### Lattice parameter a, density of states near the Fermi level and formation energy of crystals with the rock-salt structure: calculated values

Calculations with LAK in VASP gave the lattice parameter a, density of states near the Fermi level and formation energy for 9 crystals with the rock-salt structure, which are tabulated below. Unlike the other columns, the mean atomic mass was derived from the formula rather than calculated.

| crystal | a (Å) | DOS within 0.2 eV of the Fermi level (states/eV per atom) | formation energy (eV/atom) | mean atomic mass (u) |
|---|---|---|---|---|
| GaAs | 5.4058 | 0.55 | 0.091 | 72 |
| PdSb | 5.6622 | 0.54 | −0.138 | 114 |
| AlP | 5.0378 | 0.26 | −0.260 | 29 |
| CdTe | 6.2257 | 0.31 | −0.376 | 120 |
| TaC | 4.4940 | 0.30 | −0.663 | 96 |
| YTe | 6.2492 | 0.59 | −1.303 | 108 |
| HfN | 4.5484 | 0.30 | −1.803 | 96 |
| YSe | 5.8300 | 0.51 | −1.836 | 84 |
| YS | 5.5839 | 0.45 | −2.182 | 60 |

The lattice parameter a ranged from 4.4940 Å for TaC to 6.2492 Å for YTe. The data showed a general tendency for the density of states near the Fermi level to be higher where the lattice parameter a was larger.

One deviation concerned CdTe and GaAs. Although CdTe had the larger lattice parameter a, with 6.2257 Å against 5.4058 Å, its density of states near the Fermi level (0.31 states/eV per atom) was lower than that of GaAs (0.55 states/eV per atom). For the 3 crystals that contain yttrium, the mean lattice parameter a came to 5.8877 Å. For the remaining crystals it came to 5.2290 Å. Along the series YS 5.5839 Å, YSe 5.8300 Å, YTe 6.2492 Å, in which one element was replaced by the next one down its group, the lattice parameter a rose at every step. The crystals CdTe and YTe had nearly the same lattice parameter a (6.2257 Å and 6.2492 Å) but clearly different values of density of states near the Fermi level (0.31 states/eV per atom and 0.59 states/eV per atom).